## Crystals of three elements compared by mean nearest-neighbour distance and density

Calculations with HSE06 in VASP 6.6.1 give the mean nearest-neighbour distance and density shown here. The set holds 11 crystals of three elements. The calculations do not give the mean atomic mass. It follows directly from the formula.

| crystal | mean atomic mass (u) | mean nearest-neighbour distance (Å) | density (g/cm³) |
|---|---|---|---|
| Cs3TeF (Pm-3m) | 109.07 | 3.179 | 4.472 |
| CsZnSb (P-6m2) | 106.68 | 3.111 | 4.793 |
| MnCdTe2 (P-4m2) | 105.64 | 2.790 | 5.152 |
| Ga2TeSe2 (P1) | 85.00 | 2.432 | 5.085 |
| Ga3InAs4 (Pm-3m) | 77.96 | 2.716 | 6.458 |
| CuInS2 (R-3m) | 60.62 | 2.262 | 4.406 |
| Al2TeS (P4/mmm) | 53.41 | 2.761 | 4.195 |
| GaCuS2 (I-42d) | 49.35 | 2.298 | 4.337 |
| Zn2SnO4 (Cmmm) | 44.78 | 1.965 | 6.303 |
| Li3BiO4 (I-42m) | 36.72 | 1.977 | 5.107 |
| Al3GaO6 (R3) | 24.67 | 1.866 | 4.677 |

No clear link between mean nearest-neighbour distance and density appears here. Split the table in two. The 3 crystals that contain sulfur average 4.313 g/cm³ in density, the others 5.256 g/cm³.